### Crystals of space group Pm: calculated effective hole mass, effective electron mass and minimum direct gap

Below are 12 crystals of space group Pm with their effective hole mass, effective electron mass and minimum direct gap, as calculated using CP2K with PBE. The crystal structures had been relaxed with PBEsol before these calculations. Mean atomic mass in the table comes from the chemical formula, not from the calculations.

| crystal | hole mass (mₑ) | mean atomic mass (u) | electron mass (mₑ) | minimum direct gap (eV) |
|---|---|---|---|---|
| MgZn4Cd3O8 | 0.4 | 46.9 | 0.12 | 0.39 |
| Ta3VS10 | 1.6 | 65.3 | 1.63 | 0.83 |
| Sc3BN4 | 1.1 | 25.2 | 0.91 | 0.98 |
| YAlN2 | 0.6 | 36.0 | 0.34 | 1.00 |
| YAlIn2N4 | 1.5 | 50.2 | 0.15 | 1.05 |
| WPbO5 | 1.9 | 67.3 | 0.42 | 1.10 |
| Al3Ga3In2N8 | 0.6 | 39.5 | 0.18 | 1.15 |
| ZnCd3S4 | 0.3 | 66.4 | 0.14 | 1.24 |
| MgZn3Te4 | 0.2 | 91.4 | 0.10 | 1.26 |
| Si5SnC6 | 0.6 | 27.6 | 0.29 | 1.30 |
| MgZn3S4 | 0.5 | 43.6 | 0.19 | 2.37 |
| Zr3HfO8 | 2.2 | 48.3 | 1.77 | 4.42 |

At the top of the effective electron mass range sits Zr3HfO8 with 1.77 mₑ. At the bottom is MgZn3Te4 with 0.10 mₑ. As a general tendency, a larger effective electron mass goes with a larger effective hole mass in this table. One exception: YAlN2 has the larger effective electron mass (0.34 mₑ against 0.15 mₑ for YAlIn2N4), yet its effective hole mass (0.6 mₑ) is smaller than that of YAlIn2N4 (1.5 mₑ). For the 4 entries that contain zinc, the mean effective electron mass comes to 0.14 mₑ. For the rest it is 0.71 mₑ.